### Films with (001) faces compared by band gap and surface energy

Here we collect calculated values of the band gap and surface energy for 9 films with (001) faces. Every value comes from r2SCAN calculations run in VASP.

\begin{tabular}{lrrrr}
\hline
crystal & crystal structure & film & band gap (eV) & surface energy (J/m²) \\
\hline
CuPSe(001) & Pnma & 5.4 Å & 0.00 & 0.97 \\
PbTe(001) & rock salt & 19.3 Å & 1.32 & 0.20 \\
NiB(001) & Cmcm & 5.9 Å & 0.00 & 2.69 \\
KSbS2(001) & C2/c & 11.7 Å & 1.65 & 0.16 \\
ZrTi2N3(001) & Immm & 9.2 Å & 0.00 & 2.99 \\
Ti2AlCu(001) & P2\_1/m & 15.0 Å & 0.00 & 2.56 \\
Co2SiGe(001) & P2\_1 & 13.5 Å & 0.00 & 2.00 \\
NbNi4P2(001) & P4\_2/mnm & 3.5 Å & 0.00 & 2.10 \\
SrSi2(001) & P4\_332 & 8.2 Å & 0.00 & 0.93 \\
\hline
\end{tabular}

Of the crystals listed, ZrTi2N3(001) has the highest surface energy (2.99 J/m²) and KSbS2(001) the lowest (0.16 J/m²). The band gap and the surface energy tend to move in opposite directions: a larger band gap mostly goes with a lower surface energy.